The table lists the distance to the site's neighbours, change in volume per atom and maximum gap near the Fermi level of 18 point defects in crystals that contain arsenic, calculated at the PBEsol level with VASP.

```
crystal      crystal structure                      defect  mean distance to neighbours (Å)  change in volume (%)  max. gap near the Fermi level (eV)
Ga4As2PN                   I-4   O-doped, cell of 32 atoms                            2.080                 0.999                               0.226
In2AsP                     R3m  Ru-doped, cell of 28 atoms                            2.322                -1.795                               0.253
Al2Ga2SbAs3               Pmm2  Ge-doped, cell of 32 atoms                            2.440                -1.443                               0.270
Ga2In2AsP3                Pmm2                    8.33% Ge                            2.498                 0.726                               0.298
Ga3InAs3P                   Pm   S-doped, cell of 32 atoms                            2.535                 0.317                               0.305
CsY2AsC                   P4mm  Si-doped, cell of 30 atoms                            2.817                 4.533                               0.348
Al2BAsP2                 I-4m2  Si-doped, cell of 30 atoms                            2.363                 2.477                               0.498
Ga3As2P                     Cm                    5.56% Cd                            2.542                 1.016                               0.592
AlIn2AsP2                I-4m2  Ge-doped, cell of 30 atoms                            2.576                 0.130                               0.730
Al5SbAs2P2                Imm2  Si-doped, cell of 30 atoms                            2.417                 0.728                               0.771
Al4GaInAs6                C222   S-doped, cell of 24 atoms                            2.462                -0.492                               0.826
Al6SbAsP4                   Cm  Si-doped, cell of 36 atoms                            2.409                 0.450                               0.850
AlInAsP                   Pmm2  Hg-doped, cell of 32 atoms                            2.570                 1.157                               0.877
Ga4InAs5                   I-4                      25% Be                            2.250                -5.915                               0.926
AlGa4AsP4                  R3m  Si-doped, cell of 30 atoms                            2.284                -0.568                               0.968
Al3As2P                   P3m1                    8.33% Sn                            2.602                 1.641                               1.040
Al4GaAs5                    Cm                    8.33% Cd                            2.591                 1.114                               1.283
B6As                      R-3m   C-doped, cell of 28 atoms                            1.776                -0.816                               2.439
```

For the crystals listed, the maximum gap near the Fermi level shows no evident dependence on the distance to the site's neighbours. The maximum gap near the Fermi level ranges from 0.226 eV for O-doped Ga4As2PN to 2.439 eV for C-doped B6As.